The band gaps given here for 14 crystals that contain sodium were obtained by calculation, using LDA as implemented in GPAW 26.7.0. The crystal structures had been relaxed with PBEsol before these calculations were made. The mean atomic mass in the table is not a result of the calculations. It follows directly from the chemical formula.

```
crystal            band gap (eV)  mean atomic mass (u)
NaLaPd10 (P6/mmm)          0.000                 102.2
Na2Au (I4/mcm)             0.000                  81.0
NaPbO2 (P4/mmm)            0.000                  65.5
NaMgSb (P4/nmm)            0.997                  56.4
NaInS2 (R-3m)              1.656                  50.5
NaHgAs3O6 (R3)             1.449                  49.5
NaLiTa2O6 (R3)             4.479                  48.8
Na3Sb (P6_3/mmc)           0.376                  47.7
Na2AgN (P4/mmm)            0.000                  42.0
NaLaTi2O6 (Fm-3m)          1.758                  35.4
Na3SbO3 (I-43m)            3.048                  34.1
Na2PdH4 (I4/mmm)           2.033                  22.3
Na2SiO3 (Cmc2_1)           3.795                  20.3
Na2LiN3O6 (Imm2)           2.043                  15.9
```

The mean band gap is 2.367 eV for the 7 crystals that contain oxygen and 0.723 eV for all the others. In most cases, a crystal whose band gap is larger has a mean atomic mass that is lower, although there are exceptions.

Not every pair follows the trend. NaInS2, whose band gap is larger than that of Na2AgN (1.656 eV versus 0.000 eV), has a mean atomic mass of 50.5 u, which is higher than the 42.0 u found for Na2AgN. NaLiTa2O6 and Na2PdH4 also go against the tendency. Of the two, NaLiTa2O6 has the larger band gap (4.479 eV versus 2.033 eV), and still its mean atomic mass is higher, with 48.8 u for NaLiTa2O6 against 22.3 u for Na2PdH4.

Calculations of this kind do not show whether all of these crystals can be made, and some of them exist only on paper.